## Calculated mean nearest-neighbour distance, bulk modulus and density of crystals of two elements

The 8 crystals of two elements considered here were each calculated with PW91, using SIESTA 5.4.2, and their mean nearest-neighbour distance, bulk modulus and density are collected in the table.

| crystal | mean nearest-neighbour distance (Å) | bulk modulus (GPa) | density (g/cm³) |
|---|---|---|---|
| YGa2 (P6/mmm) | 2.6903 | 74 | 5.952 |
| WN (WC type) | 2.2077 | 377 | 15.754 |
| Li2In (Cmcm) | 2.8441 | 29 | 3.764 |
| LaO (rock salt) | 2.5872 | 125 | 7.427 |
| ZnAg (CsCl type) | 2.7397 | 102 | 9.086 |
| InAs (wurtzite) | 2.6820 | 48 | 5.290 |
| HgSe (wurtzite) | 2.6769 | 59 | 7.808 |
| LaP (rock salt) | 3.0330 | 72 | 5.055 |

For most pairs of crystals in the table, the one with the larger mean nearest-neighbour distance has the lower density. One departure from the trend concerns ZnAg and LaO. With 2.7397 Å against 2.5872 Å, ZnAg has the larger mean nearest-neighbour distance, but its density (9.086 g/cm³) is higher than that of LaO (7.427 g/cm³). LaP shows the largest mean nearest-neighbour distance in the set, 3.0330 Å, while the smallest mean nearest-neighbour distance, 2.2077 Å, is found for WN.

Volumes calculated with PW91 tend to be slightly larger than measured ones, so the densities come out slightly too low.